**Calculated transverse speed of sound and volume per atom of crystals of the NiAs type**

The values in the table were not taken from experiment but calculated with PBEsol in GPAW: they gave the transverse speed of sound and volume per atom of 15 crystals of the NiAs type.

```
crystal	transverse speed of sound (km/s)	volume per atom (Å³)
WN	3.934	9.9
TaN	3.771	10.6
NiSe	1.968	14.7
NbP	4.177	15.5
NiSb	2.521	16.8
ScS	4.347	17.4
SiGe	2.466	17.7
NiBi	1.945	18.8
ScSe	3.145	19.8
PdTe	1.594	20.9
AlSb	1.990	23.0
GeSn	1.455	23.5
ScTe	2.488	24.4
PbS	1.859	25.9
HgTe	1.143	27.5
```

Crystals with a larger volume per atom mostly had a lower transverse speed of sound, though the tendency was not strict. Comparing ScSe with NiSe gave a counterexample. The volume per atom of ScSe, 19.8 Å³, was larger than that of NiSe, 14.7 Å³, whereas its transverse speed of sound, 3.145 km/s, was higher than the 1.968 km/s found for NiSe. With only one element exchanged for its heavier group partner at each step, the transverse speed of sound went down every time: ScS 4.347 km/s, ScSe 3.145 km/s, ScTe 2.488 km/s.